For 9 crystals of four elements, the band gaps were calculated with revPBE+D3(BJ) in CP2K 2026.2. The results are given below. All structures had previously been relaxed with PBEsol. Unlike the other columns, the mean atomic mass follows from the formula alone.

| crystal | structure | band gap (eV) | mean atomic mass (u) |
|---|---|---|---|
| AlIn2BN4 | I-4 | 1.55 | 40.43 |
| GaCu2BS4 | I-4 | 1.85 | 41.98 |
| Al3GaInP5 | Imm2 | 1.51 | 42.04 |
| GaCu2BSe4 | I-4 | 0.96 | 65.44 |
| Ba2MgInSi2 | Pmm2 | 0.00 | 78.33 |
| AlIn4Sb2P3 | Cm | 0.00 | 82.27 |
| GaCu2BTe4 | I-4 | 0.80 | 89.75 |
| Ba2MgInGe2 | Pmm2 | 0.00 | 93.17 |
| In3Cu2Au2Sn | P3m1 | 0.00 | 123.03 |

Crystals with a higher mean atomic mass tend to have a smaller band gap, though not without exception. Compare GaCu2BTe4 and Ba2MgInSi2: the mean atomic mass is 89.75 u for GaCu2BTe4 and 78.33 u for Ba2MgInSi2, so GaCu2BTe4 has the higher mean atomic mass. Its band gap is nevertheless larger, at 0.80 eV against 0.00 eV. For GaCu2BS4 1.85 eV, GaCu2BSe4 0.96 eV, GaCu2BTe4 0.80 eV, where only one element changes down a group, each step gives a smaller value of band gap. revPBE+D3(BJ) usually gives band gaps that are smaller than measured values.